**Calculated density, formation energy, Fermi velocity and volume per atom for crystals of space group I4/mmm**

The table lists density, formation energy, Fermi velocity and volume per atom for 6 crystals of space group I4/mmm. All values were calculated with revTPSS in VASP 6.6.1.

```
crystal,density (g/cm³),formation energy (eV/atom),mean Fermi velocity (×10⁵ m/s),volume per atom (Å³)
CaGe2,4.760,-0.4165,8.7,21.55
AlCu3,7.568,-0.1863,9.6,11.94
NiCu3,9.420,0.0158,5.5,10.99
NbMo2,9.686,-0.1009,7.8,16.28
Cu3Pt,12.982,-0.1146,7.4,12.33
NbW2,15.718,-0.0398,8.1,16.22
```

The formation energy ranges from −0.4165 eV/atom for CaGe2 to 0.0158 eV/atom for NiCu3. Sorting by formation energy brings out an inverse trend. A higher formation energy generally means a lower Fermi velocity. Against the trend, NbW2 has a higher formation energy than Cu3Pt, −0.0398 eV/atom against −0.1146 eV/atom, and a Fermi velocity that is higher, 8.1 ×10⁵ m/s against 7.4 ×10⁵ m/s.